Screening of crystals of space group P3m1: basal-plane Drude plasma energy and Poisson's ratio

For each of 9 crystals of space group P3m1, the basal-plane Drude plasma energy and Poisson's ratio given in the table were obtained from PBEsol calculations carried out with the unnamed code.

| crystal | basal-plane Drude plasma energy (eV) | Poisson's ratio |
|---|---|---|
| NbAlCO | 2.51 | 0.3241 |
| ZrNbN | 2.62 | 0.2999 |
| Al3PN2 | 3.24 | 0.3132 |
| WMoGeC | 3.54 | 0.2530 |
| TiAl2Rh | 3.94 | 0.2935 |
| Al3CoCu | 5.11 | 0.2311 |
| Al3NiCuRu | 5.33 | 0.3647 |
| NbMoN | 6.20 | 0.3301 |
| ZrNb2CN2 | 7.35 | 0.2625 |

For the crystals listed, Poisson's ratio and basal-plane Drude plasma energy appear to be unrelated, at least in any clear way. With a basal-plane Drude plasma energy of 7.35 eV, ZrNb2CN2 stands at the top of the set. NbAlCO stands at the bottom, with 2.51 eV.